The 6 crystals that contain lead in the table below are compared by their minimum direct gaps, which were computed with VASP at the r2SCAN level. For the structures, I used geometries that had been relaxed earlier with PBEsol. The column for mean atomic mass follows from the formula alone and is therefore not a calculated result.

```
crystal,minimum direct gap (eV),mean atomic mass (u)
CdPb2Te3 (P-3m1),1.1,151.60
CsKPb2I6 (P4/mmm),1.6,134.78
PbBiClO2 (Cmcm),2.4,96.73
SrZrTiPbO6 (P4mm),2.7,52.99
SrHfTiPbO6 (Pmm2),3.4,61.72
SrHf2PbO6 (I-42m),4.0,74.78
```

- The mean atomic mass and the minimum direct gap appear to be inversely linked, since a higher mean atomic mass generally comes with a smaller minimum direct gap in this set.
- SrHf2PbO6 does not follow this trend, however: its mean atomic mass is higher than that of SrZrTiPbO6 (74.78 u against 52.99 u), yet its minimum direct gap, 4.0 eV, is larger than the 2.7 eV of SrZrTiPbO6.
- The two ends of the range of minimum direct gap are SrHf2PbO6, with the largest minimum direct gap of 4.0 eV, and CdPb2Te3, with the smallest minimum direct gap of 1.1 eV.
- A mean minimum direct gap of 3.4 eV is found for the 3 crystals that contain strontium, against 1.7 eV for all the others.